Density, formation energy and density of states near the Fermi level of crystals that contain oxygen

Here we report the density, formation energy and density of states near the Fermi level for 16 crystals that contain oxygen, all calculated with vdW-DF using SIESTA.

```
crystal                    density (g/cm³)  formation energy (eV/atom)  DOS within 0.2 eV of the Fermi level (states/eV per atom)
Hf4C3O (Cmmm)                        12.43                       -1.55                                                        0.2
TiVO4 (I-4m2)                         3.88                       -2.98                                                        0.6
Sr2HfRuO6 (I4/m)                      6.72                       -2.88                                                        0.3
NbWO5 (I4mm)                          4.45                       -2.40                                                        0.3
TaZnO3 (cubic perovskite)             7.56                       -2.26                                                        0.4
Sr2TiRuO6 (I4/m)                      5.49                       -2.79                                                        0.3
ReO2 (rutile)                        10.74                       -1.54                                                        0.7
IrWO5 (Amm2)                          7.89                       -1.54                                                        0.3
RuWO5 (Amm2)                          6.38                       -1.74                                                        0.3
Mn2BiSbO6 (Cm)                        6.63                       -1.64                                                        0.1
IrO2 (rutile)                        11.08                       -0.99                                                        0.5
MgTaO3 (cubic perovskite)             6.46                       -2.55                                                        0.3
TaCdO3 (cubic perovskite)             8.53                       -2.32                                                        0.4
Sr2ZrRuO6 (I4/m)                      5.60                       -2.85                                                        0.3
VWO5 (I4mm)                           4.36                       -2.28                                                        0.3
TiVO4 (Imm2)                          3.84                       -2.98                                                        0.3
```

The table's highest density belongs to Hf4C3O (12.43 g/cm³), its lowest to TiVO4 (Imm2) (3.84 g/cm³). A higher formation energy generally goes with a higher density in this table. The tendency does not hold for VWO5 and Sr2HfRuO6. Although VWO5 has a higher formation energy (-2.28 eV/atom, against -2.88 eV/atom for Sr2HfRuO6), its density of 4.36 g/cm³ is lower than the 6.72 g/cm³ of Sr2HfRuO6. With formation energies of -1.55 eV/atom and -1.54 eV/atom, Hf4C3O and IrWO5 are almost alike in this respect. Their densities, 12.43 g/cm³ and 7.89 g/cm³, are not.

Whether all of these crystals can be made lies outside what these calculations show. Some are known only on paper.